### Effective hole mass and minimum direct gap for crystals that contain tellurium

Given below: effective hole mass and minimum direct gap of 14 crystals that contain tellurium. All values were calculated with PBEsol, using FLEUR MaX-R8.1. Before these calculations, the structures had been relaxed with PBE.

```
crystal	structure	hole mass (mₑ)	minimum direct gap (eV)
Pb4Te2SeS	Pmm2	0.123	0.4
PbTe	rock salt	0.123	0.8
ZnCdTe2	R3m	0.136	0.5
GaInHgTe4	I-4	0.146	0.5
NaAgTe	P4/nmm	0.147	0.3
Zn2CdTe3	P3m1	0.157	0.6
NaCuTe	P4/nmm	0.215	0.5
LiInTe2	I4/mcm	0.435	0.6
MgTe	wurtzite	0.441	2.3
Li2Te	antifluorite	0.460	3.0
NaLiTe	P4/nmm	0.461	2.2
CdPbTe2	P3m1	0.510	1.2
KInTe2	I4/mcm	0.628	1.1
RbInTe2	I4/mcm	0.720	1.3
```

Li2Te has the largest minimum direct gap in the table, 3.0 eV, and NaAgTe the smallest, 0.3 eV. Crystals with a larger minimum direct gap mostly have a larger effective hole mass as well. PbTe and NaCuTe go against this. PbTe has the larger minimum direct gap (0.8 eV against 0.5 eV), yet its effective hole mass is smaller: 0.123 mₑ against 0.215 mₑ.